**Table of computed lattice parameter a, longitudinal speed of sound and transverse speed of sound for crystals with the fluorite structure**

The table lists the lattice parameter a, longitudinal speed of sound and transverse speed of sound of 6 crystals with the fluorite structure. We calculate all values with PET-OMAD-S in UPET.

| crystal | a (Å) | longitudinal speed of sound (km/s) | transverse speed of sound (km/s) |
|---|---|---|---|
| ZrO2 | 5.0615 | 7.92 | 4.2 |
| SrF2 | 5.7572 | 5.27 | 2.8 |
| SrCl2 | 6.9076 | 4.18 | 2.1 |
| PtGe2 | 5.9970 | 3.65 | 1.0 |
| SrBr2 | 7.3049 | 3.26 | 1.6 |
| SrI2 | 7.9018 | 2.69 | 1.3 |

A higher longitudinal speed of sound mostly goes with a smaller lattice parameter a in this set. The trend does not hold for SrCl2 and PtGe2. Although the longitudinal speed of sound of SrCl2 is higher (4.18 km/s against 3.65 km/s), its lattice parameter a is larger (6.9076 Å against 5.9970 Å). Along the series SrF2 5.7572 Å, SrCl2 6.9076 Å, SrBr2 7.3049 Å, SrI2 7.9018 Å, only one element changes, moving down a group, and the lattice parameter a rises at each step.